The table lists the densities of states near the Fermi level of 19 crystals of space group C2, calculated with r2SCAN in VASP. The geometries come from an earlier relaxation with PBEsol. Mean atomic mass comes from the formula, not from the calculations.

| crystal | mean atomic mass (u) | DOS within 0.2 eV of the Fermi level (states/eV per atom) |
|---|---|---|
| Cd2Pb2Sb3P | 129.4 | 0.06 |
| In2AgAuSn6 | 124.7 | 0.37 |
| TaInAs | 123.6 | 0.43 |
| InSbTe2Se | 114.2 | 0.09 |
| In2Au2Te3O3 | 105.4 | 0.16 |
| FeNi2Pd2Pt | 96.9 | 0.76 |
| Ta2Si3Ge | 86.5 | 0.29 |
| ZrHfSi2Ge2 | 78.5 | 0.29 |
| HfNiSi2Ge2 | 73.1 | 0.51 |
| TiWSi2Ge2 | 72.2 | 0.37 |
| NbNiSi2Ge2 | 58.8 | 0.64 |
| ZrNiSi2Ge2 | 58.6 | 0.52 |
| LiAg3Sn2H4 | 57.2 | 0.18 |
| TiNbSi2Ge2 | 57.0 | 0.26 |
| Ti2SiGe3 | 57.0 | 0.33 |
| ZrTiSi2Ge2 | 56.8 | 0.32 |
| TiNiSi2Ge2 | 51.3 | 0.53 |
| TiVSi2Ge2 | 50.0 | 0.33 |
| Ti2Si3Ge | 42.1 | 0.33 |

Sorting by mean atomic mass gives no clear order in density of states near the Fermi level. Mean density of states near the Fermi level: 0.59 states/eV per atom for the 5 crystals that contain nickel, 0.27 states/eV per atom for the rest. For TiNiSi2Ge2 0.53 states/eV per atom, ZrNiSi2Ge2 0.52 states/eV per atom, HfNiSi2Ge2 0.51 states/eV per atom, where only one element changes down its group, the density of states near the Fermi level declines at each step.